Below are 7 crystals that contain lead. The maximum zone-centre phonon frequency without LO shift and mean nearest-neighbour distance in the table come from SevenNet-l3i5 calculations run in SevenNet.

| crystal | structure | max. phonon at Γ, no LO shift (cm⁻¹) | mean nearest-neighbour distance (Å) |
|---|---|---|---|
| Sr2HfPbO6 | P4/mmm | 717 | 2.256 |
| Sr2TiPbO6 | I4/m | 704 | 2.124 |
| La2SnPbO6 | P4/mmm | 646 | 2.277 |
| Sc2SnPbO6 | R-3 | 643 | 2.115 |
| ZrVPb2S6 | P-3m1 | 365 | 2.515 |
| Lu2Zn4CoPb4 | Pmm2 | 219 | 2.866 |
| SnPb2TeSe2 | P-3m1 | 148 | 3.107 |

The maximum zone-centre phonon frequency without LO shift and the mean nearest-neighbour distance tend to move in opposite directions in this table. The trend breaks for Sr2HfPbO6 and Sc2SnPbO6. Although Sr2HfPbO6 has the higher maximum zone-centre phonon frequency without LO shift of the two (717 cm⁻¹ and 643 cm⁻¹), its mean nearest-neighbour distance is larger, at 2.256 Å against 2.115 Å. Of all entries, SnPb2TeSe2 has the largest mean nearest-neighbour distance (3.107 Å), while the mean nearest-neighbour distance of Sc2SnPbO6 is smallest (2.115 Å).